Reading a table of substitution energy and change in volume per atom for nitrogen-doped crystals

We calculated the substitution energy and change in volume per atom of 18 nitrogen-doped crystals with MACE-MPA-0+D3(BJ), running the calculations in MACE. The table gathers the results.

\begin{tabular}{lrrrr}
\hline
crystal & crystal structure & defect & substitution energy (eV) & change in volume (\%) \\
\hline
GaIn7As8 & Pmm2 & N-doped, cell of 32 atoms & 1.13 & -3.859 \\
SnS2 & P6\_3mc & N-doped, cell of 24 atoms & 2.72 & -2.164 \\
ZrSnSeS3 & P3m1 & N-doped, cell of 24 atoms & 2.40 & -1.728 \\
Ga4Se3S & P3m1 & N-doped, cell of 32 atoms & 2.34 & -1.310 \\
Si5SnC6 & P3m1 & N-doped, cell of 48 atoms & -1.20 & -0.352 \\
LiCuAg6O4 & I222 & N-doped, cell of 24 atoms & 2.77 & -0.285 \\
MgZn4CdO6 & P3m1 & N-doped, cell of 36 atoms & 4.32 & -0.069 \\
HfSnO4 & P-3m1 & N-doped, cell of 24 atoms & 4.74 & -0.033 \\
HfTi3O8 & C222 & N-doped, cell of 36 atoms & 4.07 & -0.017 \\
SnO2 & P4\_2/mnm & N-doped, cell of 48 atoms & 4.35 & -0.017 \\
GeC & P3m1 & N-doped, cell of 30 atoms & -0.37 & 0.252 \\
TaNbO5 & Pmn2\_1 & N-doped, cell of 28 atoms & 4.13 & 0.256 \\
GeSnO4 & P2/c & N-doped, cell of 24 atoms & 4.39 & 0.467 \\
SiGeO4 & P2\_1 & N-doped, cell of 24 atoms & 4.83 & 0.474 \\
La2O3 & P-3m1 & N-doped, cell of 30 atoms & 4.67 & 0.485 \\
Na3SbO3 & I-43m & N-doped, cell of 28 atoms & 4.94 & 0.748 \\
Cs4SnS4 & P-43m & N-doped, cell of 36 atoms & 4.17 & 1.734 \\
LiBO2 & P2\_1/c & N-doped, cell of 32 atoms & 5.49 & 2.631 \\
\hline
\end{tabular}

For change in volume per atom, the table runs from -3.859 % for N-doped GaIn7As8 up to 2.631 % for N-doped LiBO2. In this table, substitution energy and change in volume per atom tend to move in the same direction, with a higher substitution energy in most cases pairing with a larger change in volume per atom.

Not every pair follows this rule. N-doped LiCuAg6O4 has a higher substitution energy than N-doped GeC (2.77 eV against -0.37 eV), yet its change in volume per atom is smaller: -0.285 % against 0.252 %. A mean change in volume per atom of 0.422 % for the 11 crystals that contain oxygen stands against -1.061 % for all the others.

These are neutral defects. Their energies are for exchanging atoms with the pure elements.